The table below lists the formation energies of 7 crystals of space group P4/nmm, calculated with rVV10 in VASP. No calculation was needed for the mean atomic mass, which followed from the formula.

| crystal | mean atomic mass (u) | formation energy (eV/atom) |
|---|---|---|
| ZnHgSn2S4 | 79.0 | -0.251 |
| GePbO2 | 78.0 | -1.204 |
| PbO | 111.6 | -1.265 |
| FeS | 44.0 | -0.555 |
| SnO | 67.4 | -1.464 |
| ZnHgSn2O4 | 70.9 | -1.047 |
| ZnHgSn2Se4 | 102.4 | -0.136 |

The upper end of the formation energy range was -0.136 eV/atom, for ZnHgSn2Se4. The lower end was -1.464 eV/atom, for SnO. The data showed no consistent trend between the mean atomic mass and the formation energy. For ZnHgSn2O4 -1.047 eV/atom, ZnHgSn2S4 -0.251 eV/atom, ZnHgSn2Se4 -0.136 eV/atom, with one element moving down its group, each step gave a higher formation energy.